Calculations with PBE+D3(BJ) in CP2K 2026.2 gave the volume per atom, effective electron mass and density of the 12 crystals of space group R-3m shown below. The mean atomic mass is not a computed result. It follows from the chemical formula.

```
crystal,mean atomic mass (u),volume per atom (Å³),electron mass (mₑ),density (g/cm³)
RbIF2,63,25.36,1.655,4.10
NaIF2,47,22.07,0.785,3.53
CsCuF2,59,17.73,0.577,5.49
CsAgF2,70,20.36,0.456,5.68
Sr2SO,56,21.71,0.444,4.27
Ca2PI,60,28.50,0.431,3.47
Sr2SeO,68,23.05,0.428,4.87
CdCl2,61,25.27,0.364,4.01
BP,21,11.50,0.351,3.02
Sr2NF,52,18.92,0.333,4.57
GaP,50,20.41,0.264,4.10
Bi2S3,103,25.35,0.183,6.74
```

No crystal in the table exceeds the density of Bi2S3, which is 6.74 g/cm³. None falls below that of BP, which is 3.02 g/cm³. Where the mean atomic mass is higher, the density is mostly higher too.

The trend does not hold for CdCl2 against Sr2NF. Although CdCl2 has a higher mean atomic mass, 61 u compared with 52 u, its density of 4.01 g/cm³ is lower than the 4.57 g/cm³ of Sr2NF. The lower density of CdCl2 follows from the room its atoms occupy, 25.27 Å³ per atom against 18.92 Å³ for Sr2NF. This outweighs their greater mass, since density is mean atomic mass divided by volume per atom.